We calculated the ionisation energy, band gap and electron affinity of 12 films that contain chlorine with PBE, using CP2K 2026.2, and the results are collected in the table. The geometry of each crystal comes from an earlier relaxation with PBEsol.

```
crystal,crystal structure,film,ionisation energy (eV),band gap (eV),electron affinity (eV)
Rb4HCl3(110),P4/mmm,12.9 Å,4.0,3.11,0.842
Si3GeCl(010),–,"13 Å, H-capped, Cl at the surface",5.8,0.66,5.102
RbCl(001),rock salt,16.4 Å,6.0,4.82,1.144
Cs2TiBr2Cl4(110),Imm2,6.0 Å,6.3,1.93,4.389
Si2Ge2Cl(010),–,"13 Å, H-capped, Cl at the surface",5.7,0.37,5.286
Rb2CdCl4(100),I4/mmm,13.0 Å,6.3,3.21,3.049
RbK5Cl6(010),C2/m,20.0 Å,5.8,4.40,1.428
Li4BrCl3(010),C2/m,9.1 Å,6.5,4.74,1.780
Rb2K3Cl5(010),C2/m,10.7 Å,5.5,4.34,1.156
GaCl2(001),Pnna,14.2 Å,7.0,3.66,3.302
BaHCl(100),P4/nmm,8.7 Å,4.8,3.59,1.241
CuCl(10-10),wurtzite,9.7 Å,5.4,1.26,4.115
```

The largest band gap in the table belongs to RbCl(001), at 4.82 eV, and the smallest to Si2Ge2Cl(010), at 0.37 eV. If we compare the band gap with the electron affinity, the one generally rises as the other falls, though not in every case. One exception is Li4BrCl3(010) compared with Rb4HCl3(110). Although the band gap of Li4BrCl3(010) is larger, at 4.74 eV against 3.11 eV, its electron affinity of 1.780 eV is larger than the 0.842 eV of Rb4HCl3(110). Grouping by whether they contain rubidium, we find a mean band gap of 3.98 eV for the 5 that do and 2.32 eV for those that do not. Compare GaCl2(001) with BaHCl(100). The band gap is almost equal (3.66 eV against 3.59 eV), while the electron affinity is 3.302 eV for the one and 1.241 eV for the other.